## Volume per atom, c-axis Drude plasma energy and basal-plane product of resistivity and mean free path across crystals that contain carbon, as calculated

For 17 crystals that contain carbon, the volume per atom, c-axis Drude plasma energy and basal-plane product of resistivity and mean free path were calculated with r2SCAN in the unnamed plane-wave code, and the table gathers the results.

```
crystal   structure  volume per atom (Å³)  c-axis Drude plasma energy (eV)  basal-plane product of resistivity and mean free path (×10⁻¹⁶ Ω m²)
HfNb2CN2     I4/mmm                 11.27                             4.82                                                                  6.0
Zr2NbCN2       I4mm                 11.91                             3.60                                                                  7.1
HfTaCN       P4/mmm                 11.36                             8.05                                                                  7.5
NbWC         P4/nmm                 13.10                             6.75                                                                  8.8
HfTiCN          R3m                 10.97                             6.11                                                                  9.7
VWPC            R3m                 12.08                             3.09                                                                 10.7
TaSiC2         R-3m                  9.76                             6.35                                                                 11.8
HfNbC           R3m                 15.19                             5.21                                                                 12.5
LaPt2B2C     I4/mmm                 13.51                             5.28                                                                 14.1
Hf2InC          R3m                 17.61                             1.41                                                                 16.1
TiMoC         I-4m2                 12.91                             3.12                                                                 17.3
ZrNbMoC2        R3m                 13.26                             3.86                                                                 17.4
TaWC2          P3m1                 13.33                             6.02                                                                 17.6
TaAlC2         R-3m                 10.43                             4.40                                                                 17.9
VWCN           P3m1                  9.58                             1.82                                                                 39.0
Nb2WCN2        P3m1                 10.75                             1.32                                                                 46.6
HfWC           P3m1                 14.00                             1.53                                                                 57.6
```

At the top stands Hf2InC, whose volume per atom of 17.61 Å³ is the largest in the table. At the other end lies VWCN, at 9.58 Å³. No clear link between c-axis Drude plasma energy and volume per atom emerges from these rows.